Calculated minimum direct gaps of crystals of three elements

I computed the minimum direct gaps of 11 crystals of three elements at the G0W0@r2SCAN level with VASP, and the table below summarizes the values. The structures used here are those obtained from an earlier relaxation with HSE06. The mean atomic mass in the table is not a result of the calculations but follows directly from the chemical formula.

| crystal | structure | minimum direct gap (eV) | mean atomic mass (u) |
|---|---|---|---|
| Mg3BN3 | P4/mmm | 2.0 | 18 |
| MgNiO3 | R-3 | 3.0 | 26 |
| NbAlO4 | P2_12_12 | 4.4 | 31 |
| KNbO3 | P4mm | 3.9 | 36 |
| Nb2MoO8 | Cmm2 | 3.1 | 37 |
| ScInO3 | Pmn2_1 | 4.0 | 42 |
| Y3NbO7 | Cmcm | 4.9 | 43 |
| TlSbF8 | Amm2 | 4.4 | 48 |
| MgSiAs2 | I-42d | 1.9 | 51 |
| CdSn5S6 | C2/m | 0.6 | 75 |
| CsBaI3 | Cmcm | 6.2 | 130 |

Within this set, the mean atomic mass and the minimum direct gap vary without any evident connection. In this set, the minimum direct gap is largest for CsBaI3 and smallest for CdSn5S6.